For 10 films that contain tellurium, we calculated the electron affinity, band gap and ionisation energy with rSCAN in VASP, and the results are collected in the table below. All calculations were performed on structures relaxed beforehand with PBEsol.

```
crystal            crystal structure                    film  electron affinity (eV)  band gap (eV)  ionisation energy (eV)
Mg4TeS3(11-20)                  P3m1                  10.4 Å                     3.0           2.86                   5.806
CsInTe3(010)                  P2_1/c                  19.9 Å                     3.1           1.38                   4.500
Sb4Te3Se3(010)                  C2/m                   4.2 Å                     3.7           1.61                   5.311
SnTe(001)                  rock salt                   9.4 Å                     3.9           0.26                   4.149
CdHgTeS(11-20)                     –  8 Å, Te at the surface                     4.0           1.75                   5.708
Ge5Te3S2(010)                     Cm                   8.0 Å                     4.1           0.88                   4.958
Ge4SnTe3Se2(010)                  Cm                   8.2 Å                     4.1           0.74                   4.827
InTlTe2(101)                  I4/mcm                  10.8 Å                     4.1           0.78                   4.880
Ge2SnTe2Se(11-20)               P3m1                   6.3 Å                     4.3           0.49                   4.773
Hg3Te2Se(100)                  I-4m2                   9.1 Å                     4.5           0.73                   5.213
```

Mg4TeS3(11-20) shows the highest ionisation energy in the set, 5.806 eV, and SnTe(001) the lowest, 4.149 eV. There is a clear tendency for the ionisation energy to be higher in crystals whose band gap is larger. For CsInTe3(010) and Hg3Te2Se(100), the trend does not hold: the band gap is 1.38 eV for CsInTe3(010) and 0.73 eV for Hg3Te2Se(100), whereas the ionisation energy is 4.500 eV and 5.213 eV, respectively, so the ionisation energy of CsInTe3(010) is lower.